## Crystals of the CdI2 type compared by maximum atomic spin moments

The following table collects calculated maximum atomic spin moments for 8 crystals of the CdI2 type. We obtain them with HSE06 in VASP. Before these calculations, the crystal structures were relaxed with rev-vdW-DF2. The mean atomic mass in the table follows from the formula rather than from the calculations.

```
crystal	mean atomic mass (u)	max. spin moment of an atom (μB)
MnI2	103	4.524
MnTe2	103	3.891
FeI2	103	3.571
CrS2	39	2.890
CoCl2	43	2.668
CoBr2	73	2.643
NiI2	104	1.486
CuBr2	74	0.412
```

Across the table, the maximum atomic spin moment and the mean atomic mass vary without any evident connection. CoCl2 and CoBr2 have nearly the same maximum atomic spin moment (2.668 μB and 2.643 μB) but clearly different mean atomic masses (43 u and 73 u). The smallest maximum atomic spin moment belongs to CuBr2 (0.412 μB), the largest maximum atomic spin moment to MnI2 (4.524 μB).